Table of density and volume per atom for crystals that contain titanium

This table gives the density and volume per atom of 14 crystals that contain titanium, as obtained from PBEsol calculations carried out in VASP. The mean atomic mass is given for reference. It depends only on the formula and was not computed.

| crystal | structure | density (g/cm³) | volume per atom (Å³) | mean atomic mass (u) |
|---|---|---|---|---|
| TiAu | Pmma | 12.56 | 16.2 | 122.42 |
| TiSb2 | I4/mcm | 7.69 | 21.0 | 97.13 |
| TiPd | CsCl type | 8.35 | 15.3 | 77.14 |
| ZrTi | P4/mmm | 5.93 | 19.5 | 69.55 |
| BaTiO3 | Cm | 6.03 | 12.8 | 46.64 |
| Ti3B | Fm-3m | 4.94 | 13.0 | 38.60 |
| TiO | Pm-3m | 4.84 | 10.9 | 31.93 |
| TiO | P1 | 5.63 | 9.4 | 31.93 |
| TiO | P4/mmm | 3.35 | 15.8 | 31.93 |
| TiB | NiAs type | 4.09 | 11.9 | 29.34 |
| TiB | Cmcm | 4.69 | 10.4 | 29.34 |
| TiB2 | fluorite | 3.59 | 10.7 | 23.16 |
| TiH2 | I4/mmm | 3.96 | 7.0 | 16.63 |
| TiH3 | Cu3Au type | 3.64 | 5.8 | 12.72 |

Among the crystals in the table, TiSb2 has the largest volume per atom (21.0 Å³) and TiH3 has the smallest volume per atom (5.8 Å³). In most cases, a higher mean atomic mass goes together with a larger volume per atom. BaTiO3 is an exception to this trend: its mean atomic mass is higher than that of TiO (P4/mmm) (46.64 u against 31.93 u), yet its volume per atom is smaller (12.8 Å³ against 15.8 Å³).